# On the Debye temperature, maximum zone-centre phonon frequency without LO shift and Poisson's ratio of crystals that contain tantalum

In this table you will find 13 crystals that contain tantalum. I computed their Debye temperature, maximum zone-centre phonon frequency without LO shift and Poisson's ratio with MACE-MPA-0, running MACE.

```
crystal	elastic Debye temperature (K)	max. phonon at Γ, no LO shift (cm⁻¹)	Poisson's ratio
Ta2Nb2VC5 (R3m)	655.5	671	0.26
HfTiTa2Si4 (R3m)	367.1	353	0.26
Ta4Al3C6 (P6_3/mmc)	566.9	874	0.27
Ba2TaGaO6 (Fm-3m)	445.9	743	0.27
Ta3Nb5N8 (P-6m2)	607.7	568	0.31
TaNb4N5 (P-6m2)	645.5	560	0.31
Ta3VN5 (Cm)	444.8	610	0.31
ZrTaNb2N4 (Cm)	567.9	497	0.32
TaWSiC (C2/m)	380.2	471	0.34
TaNiSi (half-Heusler)	389.9	308	0.34
Ta2NbP3 (Pmc2_1)	304.4	389	0.35
Ta4WMo5 (P4/mmm)	342.1	249	0.35
TaNbCo4 (F-43m)	378.7	324	0.36
```

- Where the maximum zone-centre phonon frequency without LO shift is higher, the Debye temperature is mostly higher as well.
- Not every pair fits. For Ba2TaGaO6 and TaNb4N5 the maximum zone-centre phonon frequency without LO shift is 743 cm⁻¹ and 560 cm⁻¹, the Debye temperature 445.9 K and 645.5 K, so Ba2TaGaO6 has the lower Debye temperature in spite of its higher maximum zone-centre phonon frequency without LO shift.
- If we sort the table by maximum zone-centre phonon frequency without LO shift, Ta4WMo5 comes at one end with 249 cm⁻¹ and Ta4Al3C6 at the other with 874 cm⁻¹.